**Results for point defects in crystals that contain sulfur, distance to the site's neighbours and density of states near the Fermi level**

For 10 point defects in crystals that contain sulfur I computed the distance to the site's neighbours and density of states near the Fermi level with GFN1-xTB in tblite, and the results are collected in the table below.

```
crystal    crystal structure                             defect  mean distance to neighbours (Å)  DOS within 0.4 eV of the Fermi level (states/eV per atom)
TaMo3S8                P-6m2         Cl-doped, cell of 36 atoms                             2.77                                                       0.33
TiS2                       –                      25% Al, sheet                             2.34                                                       0.49
NbMoS4                     –                      25% Al, sheet                             2.44                                                       0.87
NbWS4                      –  Sc-doped, sheet, cell of 36 atoms                             2.49                                                       0.51
TiMoS4                 P-6m2         Nb-doped, cell of 24 atoms                             2.44                                                       0.69
Ti2CuS4               spinel         Ga-doped, cell of 28 atoms                             2.31                                                       1.18
Nb3S4                 P6_3/m          V-doped, cell of 28 atoms                             2.55                                                       1.04
NbS2                       –  Bi-doped, sheet, cell of 36 atoms                             2.54                                                       0.72
TiMoSe2S2              P-6m2         Sc-doped, cell of 24 atoms                             2.46                                                       0.54
NbSeS                      –                    14.3% Bi, sheet                             2.69                                                       0.83
```

Comparing the density of states near the Fermi level with the distance to the site's neighbours row by row, no consistent pattern shows up. The distance to the site's neighbours spans from 2.31 Å for Ga-doped Ti2CuS4 up to 2.77 Å for Cl-doped TaMo3S8. The 4 crystals that contain titanium have a mean distance to the site's neighbours of 2.39 Å, against 2.58 Å for the rest.